Let us work through a set of 6 crystals of space group R-3. Their band gaps were calculated with VASP at the HSE06 level and are listed below. Before these calculations, the crystal structures had been relaxed with r2SCAN. The mean atomic mass needs no calculation of the electronic structure. The formula is enough to give it.

| crystal | band gap (eV) | mean atomic mass (u) |
|---|---|---|
| CaTiO3 | 5.38 | 27.2 |
| NaNbO3 | 5.67 | 32.8 |
| CrGeO3 | 1.73 | 34.5 |
| AgPO3 | 2.87 | 37.4 |
| La2TiSnO6 | 2.02 | 54.0 |
| Te | 1.17 | 127.6 |

Comparing the columns, crystals with a larger band gap mostly have a lower mean atomic mass. Compare NaNbO3 and CaTiO3. NaNbO3 has the larger band gap, 5.67 eV against 5.38 eV. But its mean atomic mass, 32.8 u, is higher than the 27.2 u of CaTiO3. Reading down the band gap column, NaNbO3 has the largest value at 5.67 eV, and Te has the smallest at 1.17 eV.